Table of volume per atom and density: crystals that contain nitrogen

Using the unnamed code at the PBE level, I obtained the volume per atom and density of 14 crystals that contain nitrogen, as listed below. The column of mean atomic mass needs no calculation, since the formula determines it.

\begin{tabular}{lrrrr}
\hline
crystal & structure & volume per atom (Å³) & mean atomic mass (u) & density (g/cm³) \\
\hline
Li4SiN & P4/mmm & 13.4 & 12 & 1.4 \\
MgSi4N2 & Immm & 15.1 & 24 & 2.6 \\
Ca2Si3N3 & R32 & 15.0 & 26 & 2.9 \\
Y2N & Pn-3m & 24.2 & 64 & 4.4 \\
Ge4N3 & I-4 & 16.3 & 48 & 4.8 \\
Zr2AlN3 & P6\_3mc & 13.9 & 42 & 5.0 \\
AlGa2N3 & I-4m2 & 11.4 & 35 & 5.1 \\
Ti16N15O & Im-3m & 9.6 & 31 & 5.4 \\
GeN & Cmcm & 11.7 & 43 & 6.1 \\
GaN & P6\_422 & 10.8 & 42 & 6.5 \\
Zr5AlN6 & P-6m2 & 11.7 & 47 & 6.7 \\
ZrMnN2 & P4/mmm & 10.1 & 44 & 7.2 \\
LiW3N3 & Pm-3m & 10.4 & 86 & 13.7 \\
W2N & I4/mmm & 12.1 & 127 & 17.5 \\
\hline
\end{tabular}

Crystals with a higher density mostly have a smaller volume per atom. Not every pair follows this. For W2N the density is 17.5 g/cm³ and for Ti16N15O it is 5.4 g/cm³, so W2N has the higher density, yet the volume per atom of W2N, 12.1 Å³, is larger than that of Ti16N15O, 9.6 Å³. Heavier atoms make W2N the denser crystal, even with its larger volume per atom: the mean atomic mass is 127 u for W2N and 31 u for Ti16N15O. Among these crystals, the volume per atom of Y2N is largest, at 24.2 Å³, while that of Ti16N15O is smallest, at 9.6 Å³.

I keep in mind that PBE usually overestimates volumes slightly, so the densities are slightly too low.